Here we have calculated the densities of states near the Fermi level for 11 crystals of three elements, using WC+SOC as the method and Elk 10.4.9 as the program, and collected the results in a table. The structures used here were not relaxed with the same method but had been relaxed beforehand with PBEsol. One column needs no calculation at all: the mean atomic mass comes straight from the formula of each crystal.

| crystal | structure | mean atomic mass (u) | DOS within 0.2 eV of the Fermi level (states/eV per atom) |
|---|---|---|---|
| YTiSi | P4/nmm | 55 | 1.071 |
| TiCo6Mo | P-6m2 | 62 | 0.916 |
| YFeSi | P4/nmm | 58 | 0.898 |
| CaMnPb | P4/nmm | 101 | 0.840 |
| CaMnSn | P4/nmm | 71 | 0.803 |
| MnPtSb | half-Heusler | 124 | 0.269 |
| MnPdSb | half-Heusler | 94 | 0.268 |
| BaFeO3 | cubic perovskite | 48 | 0.230 |
| SrCuP | P6_3/mmc | 61 | 0.124 |
| LiInSn | half-Heusler | 80 | 0.070 |
| LiInGe | half-Heusler | 65 | 0.046 |

Knowing the density of states near the Fermi level of a crystal in this table does not tell us much about its mean atomic mass, since the two show no clear relation here. Of all the crystals listed, YTiSi has the highest density of states near the Fermi level (1.071 states/eV per atom) and LiInGe the lowest (0.046 states/eV per atom).